# Crystals of three elements: effective electron mass and minimum direct gap

For 12 crystals of three elements, the following table gives the effective electron mass and minimum direct gap as calculated with PBE in GPAW 26.7.0. The structures used here come from an earlier relaxation with PBEsol. The mean atomic mass is included for reference and follows from the formula alone.

| crystal | structure | electron mass (mₑ) | mean atomic mass (u) | minimum direct gap (eV) |
|---|---|---|---|---|
| In3AsP2 | I-4m2 | 0.03 | 80.2 | 0.306 |
| NbAsO4 | Cmmm | 0.24 | 38.6 | 0.586 |
| ScIn3N4 | Cm | 0.13 | 55.7 | 0.821 |
| TaSbO4 | Cmmm | 0.41 | 61.1 | 0.867 |
| TiSiC2 | P6_3mc | 0.36 | 25.0 | 1.015 |
| ZrGeO4 | Cmmm | 0.37 | 38.0 | 1.430 |
| NaAgCl2 | P-3m1 | 0.40 | 50.4 | 1.622 |
| ScIn3O6 | R3 | 0.28 | 48.5 | 2.337 |
| ScAl2N3 | I-4m2 | 0.47 | 23.5 | 2.461 |
| SnSeO4 | Pnma | 0.89 | 43.6 | 2.807 |
| Si3Ge3N8 | C2 | 0.37 | 29.6 | 3.045 |
| AlNO4 | P3_221 | 0.56 | 17.5 | 5.816 |

No crystal here goes above the effective electron mass of SnSeO4, which is 0.89 mₑ, or below that of In3AsP2, which is 0.03 mₑ. A larger minimum direct gap mostly goes with a larger effective electron mass here, although the trend is not strict.

ScIn3O6 goes against this: its minimum direct gap is larger than that of TaSbO4 (2.337 eV against 0.867 eV), yet its effective electron mass is smaller (0.28 mₑ against 0.41 mₑ). Si3Ge3N8 is a further exception. Its minimum direct gap is larger than that of ScAl2N3 (3.045 eV against 2.461 eV), yet its effective electron mass is smaller than that of ScAl2N3 (0.37 mₑ against 0.47 mₑ). The 3 crystals that contain indium have a mean effective electron mass of 0.15 mₑ. The others average 0.45 mₑ.